The following table gives calculated values for 16 crystals that contain tellurium: the Young's modulus, volume per atom and Debye temperature, obtained with PET-OMat-S in UPET 0.3.1.

| crystal | Young's modulus (GPa) | volume per atom (Å³) | elastic Debye temperature (K) |
|---|---|---|---|
| Zn3TeS2 (P3m1) | 69 | 23.18 | 280.68 |
| Zn4TeSeS2 (P3m1) | 67 | 23.31 | 273.63 |
| Zn2Cd2TeSeS2 (Amm2) | 54 | 26.24 | 228.55 |
| Li2InPTe (P4/mmm) | 42 | 21.95 | 226.38 |
| Cd4Te2SeS (P4/mmm) | 66 | 25.77 | 221.17 |
| Ge3TeSeS (P3m1) | 48 | 24.45 | 219.63 |
| CuGeTeS (R3m) | 49 | 19.99 | 210.19 |
| Zn3HgTe2SeS (Cm) | 54 | 27.29 | 208.96 |
| Cd4Te3S (Pm-3m) | 60 | 27.03 | 206.44 |
| Ag4TeSe5 (I4/m) | 53 | 22.42 | 198.74 |
| Zn3CdHgTe5 (Cm) | 47 | 32.18 | 182.43 |
| Mg3CdTe4 (Cm) | 33 | 34.99 | 176.61 |
| MgCdTe2 (P3m1) | 34 | 35.42 | 169.17 |
| Ge2PbTe2Se (Cm) | 39 | 29.70 | 163.93 |
| Mn2HgTe3 (Imm2) | 34 | 33.40 | 154.80 |
| ScAgTeS (P1) | 23 | 28.90 | 147.47 |

Of the crystals in the table, Zn3TeS2 has the highest Debye temperature (280.68 K) and ScAgTeS has the lowest Debye temperature (147.47 K). On the whole, the Debye temperature and the Young's modulus rise together: where the Debye temperature is higher, the Young's modulus is mostly higher too.

Not every pair follows the tendency. Li2InPTe has the higher Debye temperature (226.38 K, compared with 206.44 K for Cd4Te3S), yet its Young's modulus is lower (42 GPa, compared with 60 GPa). If we take only the 5 crystals that contain zinc, the mean Debye temperature is 234.85 K. The crystals outside this group give a mean of 190.41 K.